### Calculated maximum gap near the Fermi level, outward shift of the neighbours and maximum shift of a host atom of point defects in crystals that contain indium

Calculations with PBE in the unnamed code gave the maximum gap near the Fermi level, outward shift of the neighbours and maximum shift of a host atom of 15 point defects in crystals that contain indium, which are listed in the table.

| crystal | crystal structure | defect | max. gap near the Fermi level (eV) | mean outward shift of neighbours (Å) | max. shift of a host atom (Å) |
|---|---|---|---|---|---|
| Ga3InCd2O8 | R-3m | Cd-on-Ga antisite, cell of 28 atoms | 0.92 | 0.173 | 0.21 |
| Sc3InN4 | Pmm2 | In vacancy, cell of 31 atoms | 1.61 | 0.117 | 0.20 |
| GaInN2 | R3m | In vacancy, cell of 27 atoms | 0.37 | 0.078 | 0.22 |
| ScInN2 | R-3m | N vacancy (next to 6 Sc), cell of 31 atoms | 0.42 | 0.073 | 0.07 |
| GaIn5N6 | Pmm2 | N vacancy (site 3 of 4), cell of 23 atoms | 0.35 | −0.007 | 0.22 |
| InAu7O4 | C2/m | Au vacancy (site 4 of 4), cell of 35 atoms | 0.55 | −0.016 | 0.09 |
| AlGaIn5N7 | R3m | N vacancy (site 4 of 7), cell of 41 atoms | 0.31 | −0.040 | 0.19 |
| GaInAsP | C222 | P-on-As antisite, −2.4% biaxial strain in the (110) plane, cell of 32 atoms | 0.29 | −0.063 | 0.06 |
| AlInCu2O4 | P-3m1 | O vacancy (next to 3 Al and 1 Cu), cell of 31 atoms | 0.55 | −0.100 | 0.47 |
| AlIn3P4 | P-43m | P-on-In antisite, cell of 32 atoms | 0.51 | −0.105 | 0.11 |
| AlInAsP | P3m1 | Al vacancy, cell of 35 atoms | 0.68 | −0.119 | 0.66 |
| ZnAlInSe4 | I-4 | Al-on-In antisite, cell of 35 atoms | 1.58 | −0.189 | 0.19 |
| YGaIn2N4 | Cm | Ga-on-Y antisite, cell of 32 atoms | 0.38 | −0.201 | 0.22 |
| AlGa3In2N6 | P3m1 | Al-on-In antisite (site 2 of 2), cell of 36 atoms | 0.61 | −0.213 | 0.24 |
| Al2InSb3 | Cm | In vacancy (site 1 of 2), cell of 23 atoms | 0.45 | −0.246 | 0.31 |

Across the table, the maximum gap near the Fermi level ranged from 0.29 eV for the P-on-As antisite in GaInAsP to 1.61 eV for the In vacancy in Sc3InN4. The maximum gap near the Fermi level and the maximum shift of a host atom showed no evident connection across these crystals.